The table lists minimum direct gap, mean nearest-neighbour distance and ionisation energy for 15 films that contain lanthanum. All values were calculated with PBE in VASP 6.6.1.

\begin{tabular}{lrrrrr}
\hline
crystal & crystal structure & film & minimum direct gap (eV) & mean nearest-neighbour distance (Å) & ionisation energy (eV) \\
\hline
La2O3(0001) & P-3m1 & 6.2 Å & 4.0 & 2.43 & 5.61 \\
La2ScAlO6(11-20) & R-3 & 8.4 Å & 3.8 & 2.01 & 5.82 \\
LaScO3(001) & Pnma & 11.4 Å & 3.6 & 2.14 & 5.46 \\
LaTaO4(010) & Cmc2\_1 & 22.5 Å & 3.5 & 2.04 & 6.09 \\
LaTaSi2O8(100) & I-4m2 & 6.9 Å & 3.2 & 1.74 & 7.16 \\
LaNO4(110) & I4\_1/amd & 10.0 Å & 3.1 & 1.57 & 6.09 \\
KLaTi2O6(100) & I-42m & 5.5 Å & 3.1 & 1.99 & 4.96 \\
LaYO3(11-20) & P3m1 & 9.5 Å & 3.0 & 2.26 & 4.10 \\
NaCaLaI6(11-20) & P312 & 7.9 Å & 2.5 & 3.06 & 6.35 \\
LaCuO2(11-20) & R-3m & 3.9 Å & 2.4 & 1.91 & 4.15 \\
LaInO3(001) & Pnma & 5.8 Å & 2.3 & 2.14 & 4.90 \\
La2Se2S(11-20) & P-6m2 & 9.3 Å & 1.3 & 2.83 & 3.93 \\
RbKLa2Te4(010) & C2/m & 7.1 Å & 1.2 & 3.24 & 4.09 \\
CsLaNF(11-20) & R3m & 7.7 Å & 0.7 & 2.46 & 1.96 \\
LaSbTe(100) & P4/nmm & 4.4 Å & 0.3 & 3.07 & 4.89 \\
\hline
\end{tabular}

The minimum direct gap ranges from 0.3 eV for LaSbTe(100) to 4.0 eV for La2O3(0001). Mostly, the ionisation energy is higher in crystals whose minimum direct gap is larger.

Against the trend, LaScO3(001) has a larger minimum direct gap than NaCaLaI6(11-20), 3.6 eV against 2.5 eV, and an ionisation energy that is lower, 5.46 eV against 6.35 eV. Split the table into the 10 crystals that contain oxygen and the rest. The mean minimum direct gap is 3.2 eV in the first group and 1.2 eV in the second.